This table contains calculated values of the volume per atom and density of states near the Fermi level for 8 crystals that contain titanium. The calculations were made with PBE in VASP.

```json
[
  {"crystal": "Hf2Ti2CN3 (Pmm2)", "volume per atom (Å³)": 10.913, "DOS within 0.2 eV of the Fermi level (states/eV per atom)": 0.37},
  {"crystal": "Ti5C2N3 (Immm)", "volume per atom (Å³)": 9.824, "DOS within 0.2 eV of the Fermi level (states/eV per atom)": 0.37},
  {"crystal": "TiAg2PbO4 (I-4m2)", "volume per atom (Å³)": 14.357, "DOS within 0.2 eV of the Fermi level (states/eV per atom)": 0.24},
  {"crystal": "Ti3Ir3Si2Ge (P-62m)", "volume per atom (Å³)": 15.028, "DOS within 0.2 eV of the Fermi level (states/eV per atom)": 0.70},
  {"crystal": "Ti4CN2 (I4/mmm)", "volume per atom (Å³)": 11.108, "DOS within 0.2 eV of the Fermi level (states/eV per atom)": 0.62},
  {"crystal": "TiCu (Amm2)", "volume per atom (Å³)": 14.615, "DOS within 0.2 eV of the Fermi level (states/eV per atom)": 1.05},
  {"crystal": "TiAl3Pt2 (P-3m1)", "volume per atom (Å³)": 15.783, "DOS within 0.2 eV of the Fermi level (states/eV per atom)": 0.75},
  {"crystal": "TiWN (Cmmm)", "volume per atom (Å³)": 12.372, "DOS within 0.2 eV of the Fermi level (states/eV per atom)": 0.64}
]
```

The volume per atom mostly increases along with the density of states near the Fermi level. This does not hold for Ti4CN2 and TiAg2PbO4. The density of states near the Fermi level of Ti4CN2 is higher, 0.62 states/eV per atom against 0.24 states/eV per atom, while its volume per atom is smaller, 11.108 Å³ against 14.357 Å³. The density of states near the Fermi level ranges from 0.24 states/eV per atom for TiAg2PbO4 to 1.05 states/eV per atom for TiCu.